Calculated with PBE in VASP 6.6.1, the formation energy, density and mean nearest-neighbour distance of 6 crystals of space group Pnma are listed here. The mean atomic masses are fixed by the formulas and were not calculated.

```
crystal  formation energy (eV/atom)  mean atomic mass (u)  density (g/cm³)  mean nearest-neighbour distance (Å)
ZnSeO4                      -0.8952                 34.72            4.351                               1.7316
HfTaSi                      -0.6933                129.17           12.114                               2.6515
Ba2Sn                       -0.6060                131.12            4.833                               3.5505
Ba2Pb                       -0.5437                160.62            5.752                               3.5836
Ba2Ge                       -0.4886                115.76            4.807                               3.3698
SeO3                        -0.1215                 31.74            5.041                               1.8411
```

As a rule, though not in every case, the crystals with a higher mean atomic mass also have a larger mean nearest-neighbour distance. An exception is ZnSeO4. Its mean atomic mass, 34.72 u, is higher than that of SeO3, 31.74 u, but its mean nearest-neighbour distance, 1.7316 Å, is smaller than the 1.8411 Å of SeO3. HfTaSi and Ba2Sn have nearly the same mean atomic mass, 129.17 u and 131.12 u, but clearly different mean nearest-neighbour distances, 2.6515 Å and 3.5505 Å. For Ba2Ge 3.3698 Å, Ba2Sn 3.5505 Å, Ba2Pb 3.5836 Å, which differ only in one element from the same group, the mean nearest-neighbour distance rises steadily. The mean nearest-neighbour distance is largest for Ba2Pb and smallest for ZnSeO4.

Densities from PBE are usually slightly too low, because its volumes are slightly larger than measured.